# The electron affinity, ionisation energy and minimum direct gap of films with (11-20) faces

Below, the electron affinity, ionisation energy and minimum direct gap of 9 films with (11-20) faces are shown. These values were obtained from PBE+D3(BJ) calculations in CP2K. The crystal structures were relaxed beforehand with PBE. This is a different method.

```
crystal	crystal structure	film	electron affinity (eV)	ionisation energy (eV)	minimum direct gap (eV)
AlInO3(11-20)	R3c	7.8 Å	5.00	6.66	1.7
MgZn2O3(11-20)	P3m1	6.5 Å	3.99	5.78	1.8
BaMgC2O6(11-20)	R-3m	10.2 Å	2.58	6.42	3.9
SnC(11-20)	wurtzite	7.2 Å, H-capped	1.99	4.78	2.9
ZnCdSe2(11-20)	P3m1	8.4 Å	4.14	5.87	1.7
GaInAs2(11-20)	P3m1	6.3 Å	4.20	5.11	1.3
Ga3SbAs2(11-20)	P3m1	4.2 Å	3.68	4.98	1.6
ZnCdTeSe(11-20)	P3m1	4.4 Å	3.41	5.77	2.4
In2AsP(11-20)	R3m	8.6 Å	4.08	5.07	1.0
```

Of all entries, the minimum direct gap of BaMgC2O6(11-20) is largest (3.9 eV). That of In2AsP(11-20) is smallest (1.0 eV). The minimum direct gap and the electron affinity tend to move in opposite directions. A larger minimum direct gap is mostly found with a smaller electron affinity. Against this tendency, the electron affinity of AlInO3(11-20) (5.00 eV) is larger than that of In2AsP(11-20) (4.08 eV), although AlInO3(11-20) has a larger minimum direct gap (1.7 eV against 1.0 eV).